Crystals that contain phosphorus, calculated minimum direct gap and mean nearest-neighbour distance

Calculated values (rVV10, Quantum ESPRESSO) of the minimum direct gap and mean nearest-neighbour distance for 10 crystals that contain phosphorus follow. The mean atomic mass column follows directly from each formula.

```
crystal,minimum direct gap (eV),mean nearest-neighbour distance (Å),mean atomic mass (u)
SiPbP2 (R3m),0.6,2.37,74
InP (zinc blende),0.3,2.58,73
InP (R-3m),0.3,2.42,73
GaAsP2Se6 (R3),0.8,2.39,68
GeP (C2/m),0.4,2.39,52
AlInP2 (P-4m2),1.3,2.47,51
GaP (R-3m),1.1,2.32,50
GaP (wurtzite),1.2,2.39,50
AlP (R-3m),0.8,2.33,29
BP (R-3m),2.5,1.88,21
```

Where the mean atomic mass is higher, the minimum direct gap is mostly smaller. AlInP2 and AlP do not fit. The mean atomic mass is higher for AlInP2 (51 u against 29 u), while the minimum direct gap of AlInP2 is larger (1.3 eV against 0.8 eV). Replacing one element by the next one down its group does not change the minimum direct gap in one direction: BP 2.5 eV, AlP 0.8 eV, GaP (R-3m) 1.1 eV, InP (R-3m) 0.3 eV.